**Calculated longitudinal speed of sound, formation energy and transverse speed of sound of crystals that contain silicon**

Each row is one of 9 crystals that contain silicon, and the columns give its longitudinal speed of sound, formation energy and transverse speed of sound as calculated with r2SCAN using VASP.

```
crystal	structure	longitudinal speed of sound (km/s)	formation energy (eV/atom)	transverse speed of sound (km/s)
Si2CO6	C2	7.84	-2.3281	4.8
ZrSi2	Cmcm	7.34	-0.6582	4.5
Si2Ge	P3m1	7.21	0.0258	4.4
Ca6SiGeO2	Fm-3m	6.86	-1.6948	4.3
SiGe2	C2/m	6.08	0.0088	3.7
Si5GeSn2	P-42m	6.06	0.1245	3.6
Be2SiSnSb2As2	P1	5.02	-0.1046	3.0
SiSn3	P-4m2	4.27	0.1118	2.5
Si3Sb4	P-43m	4.16	0.2032	2.4
```

Where the transverse speed of sound is higher, the formation energy is usually lower. Not every pair follows this. For Si2Ge and Be2SiSnSb2As2 the transverse speed of sound is 4.4 km/s and 3.0 km/s, and the formation energy is 0.0258 eV/atom and -0.1046 eV/atom, so Si2Ge has the higher transverse speed of sound but the higher formation energy.